**Table of Debye temperature, Young's modulus, volume per atom and band gap for crystals of space group R-3c**

This table records the Debye temperature, Young's modulus, volume per atom and band gap calculated for 14 crystals of space group R-3c. VASP 6.6.1 was used with PBEsol throughout.

| crystal | elastic Debye temperature (K) | Young's modulus (GPa) | volume per atom (Å³) | band gap (eV) |
|---|---|---|---|---|
| CdSiO3 | 673.85 | 316 | 9.2 | 2.567 |
| TeO3 | 576.61 | 225 | 11.7 | 1.315 |
| ZnCO3 | 557.45 | 146 | 9.3 | 3.608 |
| CaCO3 | 501.09 | 86 | 12.2 | 4.999 |
| ZnGeO3 | 384.65 | 100 | 11.0 | 1.286 |
| TaCuO3 | 382.36 | 157 | 11.0 | 0.744 |
| LuInO3 | 351.60 | 138 | 13.8 | 1.305 |
| Ca4PdS6 | 315.16 | 59 | 20.8 | 0.690 |
| ScBSe3 | 300.80 | 74 | 21.8 | 0.825 |
| CdCS3 | 277.88 | 50 | 19.6 | 0.633 |
| IrF3 | 267.85 | 76 | 12.1 | 1.047 |
| ZrHgS3 | 255.89 | 73 | 22.2 | 0.613 |
| LuBSe3 | 235.05 | 64 | 23.7 | 1.553 |
| Ga2Se3 | 218.76 | 53 | 21.3 | 0.000 |

Where the Debye temperature was higher, the Young's modulus was usually higher too. Ca4PdS6 and IrF3 went against this. With a Debye temperature of 315.16 K, Ca4PdS6 exceeded IrF3, at 267.85 K, yet the Young's modulus of Ca4PdS6 was 59 GPa and thus lower than the 76 GPa of IrF3. The highest Debye temperature in the table, 673.85 K, was found for CdSiO3. The lowest, 218.76 K, was found for Ga2Se3.